Calculated elastic constant C11, mean nearest-neighbour distance and minimum direct gap of crystals of three elements

Collected here are the elastic constant C11, mean nearest-neighbour distance and minimum direct gap of 9 crystals of three elements. None of the values is taken from experiment, since each was obtained in an r2SCAN calculation with the unnamed code.

```
crystal                C11 (GPa)  mean nearest-neighbour distance (Å)  minimum direct gap (eV)
Sc2AlN3 (P4/mmm)             467                                2.121                      0.5
Al5AsN4 (I-4)                269                                1.954                      2.4
GaBP2 (R3m)                  219                                2.076                      1.5
InCuO2 (R-3m)                190                                1.917                      1.2
ScPdSb (half-Heusler)        161                                2.746                      1.3
Ga2AsP (P-4m2)               159                                2.393                      1.6
MgHg4S5 (I-4m2)               86                                2.532                      0.4
Ga2CdS4 (I-4)                 63                                2.322                      2.7
NaGaTe2 (I4/mcm)              28                                2.845                      0.7
```

Crystals with a larger mean nearest-neighbour distance tend to have a lower elastic constant C11, although the trend is not strict. An exception to the trend appears when Sc2AlN3 is compared with InCuO2. The mean nearest-neighbour distance of Sc2AlN3, 2.121 Å, is larger than that of InCuO2, 1.917 Å, and still its elastic constant C11 is higher, 467 GPa against 190 GPa. Another exception is found when ScPdSb is compared with Ga2CdS4. With 2.746 Å against 2.322 Å, ScPdSb has the larger mean nearest-neighbour distance of the two, yet its elastic constant C11 is higher, namely 161 GPa as opposed to 63 GPa for Ga2CdS4. At the upper end of the elastic constant C11 values stands Sc2AlN3 with 467 GPa, and at the lower end stands NaGaTe2 with 28 GPa.